### A table of crystals of space group I-4m2: lattice parameter a and c-axis Drude plasma energy

What follows is a set of 9 crystals of space group I-4m2, with the lattice parameter a and c-axis Drude plasma energy of each worked out by calculation with PBEsol in VASP.

```
crystal    a (Å)  c-axis Drude plasma energy (eV)
Cu2AgIr    3.714                              2.6
HfPtRuSi2  3.929                              6.1
ZrPtRuSi2  3.937                              6.0
AlCoNiRu   3.609                              4.1
TiPtRuSi2  3.904                              5.3
ZrCoNiSi2  3.707                              5.7
Zr2Mo2CN   4.441                              2.5
TaCoNiSi2  3.552                              1.6
CoNiCu2    3.528                              5.8
```

In this table, the c-axis Drude plasma energy does not rise or fall in any consistent way with the lattice parameter a. With a lattice parameter a of 3.714 Å, Cu2AgIr nearly matches ZrCoNiSi2 at 3.707 Å, yet the two part company on c-axis Drude plasma energy, with 2.6 eV and 5.7 eV.